# Computed density and mean nearest-neighbour distance for crystals that contain arsenic

Below are calculated values for 17 crystals that contain arsenic. The table gives the density and mean nearest-neighbour distance, computed with PBEsol in the unnamed plane-wave code. The mean atomic mass column is not computed. It is fixed by the chemical formula.

```
crystal               mean atomic mass (u)  density (g/cm³)  mean nearest-neighbour distance (Å)
Al2Ga4As3P3 (C2)                     54.21            4.201                                2.385
BaMg2As2 (P-3m1)                     67.16            4.225                                2.822
B2AsP (P-4m2)                        31.88            4.233                                1.994
Al3InAs4 (Amm2)                      61.93            4.274                                2.474
AlBAs2 (P3m1)                        46.91            4.320                                2.179
Al5GaIn2As8 (I-4m2)                  64.60            4.465                                2.483
CaCdAsH (P4/mmm)                     57.10            4.886                                2.432
Al3Ga2In4Sb3As6 (Cm)                 83.03            5.088                                2.542
In2AsP (P3m1)                        83.88            5.210                                2.577
AlIn2Sb2As (P3m1)                    95.84            5.216                                2.679
Ga5As2PN2 (R3m)                      55.74            5.331                                2.151
Cd2SiGeAs4 (I-4)                     78.15            5.341                                2.441
GeAs2Te2S2 (I-4m2)                   77.40            5.387                                2.663
Ga2In4Sb5As (P3m1)                  106.87            5.637                                2.687
Ga3AuAs2Se2 (P-4m2)                  89.24            6.305                                2.466
Zr4AsN3 (Pm-3m)                      60.23            7.155                                2.409
Mo3AsP2 (P-62c)                      70.79            8.000                                2.454
```

In general, a larger mean nearest-neighbour distance goes with a higher mean atomic mass. An exception to the trend: BaMg2As2 has a larger mean nearest-neighbour distance than Ga3AuAs2Se2 (2.822 Å against 2.466 Å), but a lower mean atomic mass (67.16 u against 89.24 u). Al5GaIn2As8 and Cd2SiGeAs4 form one more exception. The mean nearest-neighbour distance is larger for Al5GaIn2As8 (2.483 Å) than for Cd2SiGeAs4 (2.441 Å). The mean atomic mass, however, is lower for Al5GaIn2As8. It is 64.60 u, compared with 78.15 u for Cd2SiGeAs4. The mean nearest-neighbour distance ranges from 1.994 Å for B2AsP to 2.822 Å for BaMg2As2.